Poisson's ratio, bulk modulus and lattice parameter a for a set of crystals with the rock-salt structure

For 9 crystals with the rock-salt structure, the Poisson's ratio, bulk modulus and lattice parameter a were calculated with PET-OMAD-S, using UPET. The values are given in the table below.

| crystal | Poisson's ratio | bulk modulus (GPa) | a (Å) |
|---|---|---|---|
| NiS | 0.37 | 157.10 | 4.6482 |
| NaCl | 0.25 | 25.22 | 5.6107 |
| BaS | 0.27 | 44.79 | 6.3453 |
| LaS | 0.37 | 101.51 | 5.8240 |
| LaTe | 0.41 | 78.48 | 6.3898 |
| PbTe | 0.29 | 39.59 | 6.4406 |
| ZnSe | 0.29 | 77.34 | 5.2711 |
| CaSe | 0.22 | 47.76 | 5.8678 |
| LaSe | 0.40 | 85.54 | 6.0201 |

For most entries, a higher Poisson's ratio is accompanied by a higher bulk modulus. This does not hold for LaTe and NiS. The Poisson's ratio of LaTe is higher (0.41 against 0.37), but its bulk modulus is lower (78.48 GPa against 157.10 GPa). Another deviation is observed for PbTe relative to CaSe. The Poisson's ratio of PbTe is higher (0.29 versus 0.22), whereas the bulk modulus of PbTe, at 39.59 GPa, is lower than that of CaSe, at 47.76 GPa. In this set, the bulk modulus is highest for NiS and lowest for NaCl, with values of 157.10 GPa and 25.22 GPa. Along LaS 101.51 GPa, LaSe 85.54 GPa, LaTe 78.48 GPa, where only one element moves down its group, each step is accompanied by a fall in the bulk modulus. Taken together, the 3 crystals that contain sulfur give a mean bulk modulus of 101.13 GPa, the remaining ones a mean of 58.99 GPa.